Worked example: effective hole mass and band gap of crystals of space group P2/m that contain nitrogen

Here 6 crystals of space group P2/m that contain nitrogen are set out with their effective hole mass and band gap. None of these figures is measured: each was computed with PBEsol in FLEUR MaX-R8.1.

```
crystal    hole mass (mₑ)  band gap (eV)
Y5InN6               0.40          0.557
Sc5InN6              0.42          0.443
YScAl2N4             0.46          0.553
ScAl2GaN4            0.55          1.579
YAl2InN4             0.58          1.394
Al5InN6              0.87          3.368
```

Of all the crystals listed, Al5InN6 has the largest band gap (3.368 eV) and Sc5InN6 the smallest (0.443 eV). The effective hole mass and the band gap broadly rise together: the crystals with a larger effective hole mass are, for the most part, those with a larger band gap. Compare Sc5InN6 with Y5InN6: Sc5InN6 has the larger effective hole mass, 0.42 mₑ as against 0.40 mₑ, and yet its band gap (0.443 eV) is smaller than that of Y5InN6 (0.557 eV). Splitting the table, the mean band gap is 0.835 eV for the 3 crystals that contain yttrium and 1.797 eV for the remaining ones.

One should expect band gaps from PBEsol to be somewhat smaller than those found by measurement. Whether all of these crystals can actually be made is not something these calculations reveal, and some have so far existed only on paper.